We used GPAW with r2SCAN to calculate the density of states near the Fermi level and volume per atom of 12 crystals of space group P3m1 that contain carbon. The table shows what came out. We did not need any calculation for the mean atomic mass, because it comes straight from the formula. Keep in mind that these calculations cannot show whether every one of these crystals can be made. Some are only known on paper.

<table>
<tr><th>crystal</th><th>mean atomic mass (u)</th><th>DOS within 0.2 eV of the Fermi level (states/eV per atom)</th><th>volume per atom (Å³)</th></tr>
<tr><td>HfTaC</td><td>123.82</td><td>0.84</td><td>15.0</td></tr>
<tr><td>TiNbWC3</td><td>60.11</td><td>0.36</td><td>10.6</td></tr>
<tr><td>TaNbC</td><td>95.29</td><td>0.26</td><td>14.0</td></tr>
<tr><td>Ge2PbC3</td><td>64.75</td><td>0.13</td><td>14.4</td></tr>
<tr><td>HfMo2CN2</td><td>68.40</td><td>0.49</td><td>10.8</td></tr>
<tr><td>ZrWC</td><td>95.69</td><td>0.33</td><td>14.4</td></tr>
<tr><td>AlWCN</td><td>59.21</td><td>0.23</td><td>11.8</td></tr>
<tr><td>RuMoCN</td><td>55.76</td><td>0.51</td><td>10.1</td></tr>
<tr><td>Ge5C</td><td>62.53</td><td>0.07</td><td>19.2</td></tr>
<tr><td>V4CN3</td><td>32.23</td><td>0.70</td><td>10.8</td></tr>
<tr><td>ZrMoCN</td><td>53.30</td><td>0.72</td><td>11.7</td></tr>
<tr><td>PbC5</td><td>44.54</td><td>0.15</td><td>9.7</td></tr>
</table>

Most of the time, the crystals whose mean atomic mass is higher are also the ones whose volume per atom is larger. One case that goes against this is TiNbWC3 compared with ZrMoCN. With a mean atomic mass of 60.11 u against 53.30 u, TiNbWC3 has the higher mean atomic mass, but its volume per atom of 10.6 Å³ is smaller than the 11.7 Å³ of ZrMoCN. For the 5 crystals in the table that contain nitrogen, the mean volume per atom comes to 11.0 Å³. For all the others it is 13.9 Å³. Ge5C comes out with the largest volume per atom in the table, 19.2 Å³, while PbC5 has the smallest, 9.7 Å³.